The band gaps given here for 10 crystals of space group P3m1 are computed values. They come from HSE06 calculations carried out with VASP. The crystal structures were relaxed beforehand with PBEsol. The mean atomic mass is given for reference. It is obtained from the formula, not from the calculations.

```
crystal   mean atomic mass (u)  band gap (eV)
Zn4TeS3                   60.7            1.3
Zn2CdS3                   56.6            2.7
SrCeO3                    55.1            3.6
SiGeSn                    73.1            0.0
Al2GaP3                   36.1            2.2
Cu2BrCl                   60.6            2.3
CsTiTlF6                  55.5            5.3
MgHgS2                    72.3            1.8
GaSiPbH                   76.5            0.0
Al6As5P                   47.3            2.1
```

In this table, the mean atomic mass mostly falls as the band gap rises. A few crystals may depart from this. Zn2CdS3 and Al6As5P run against this trend. Zn2CdS3 has the larger band gap (2.7 eV against 2.1 eV). Yet its mean atomic mass is higher, at 56.6 u against 47.3 u.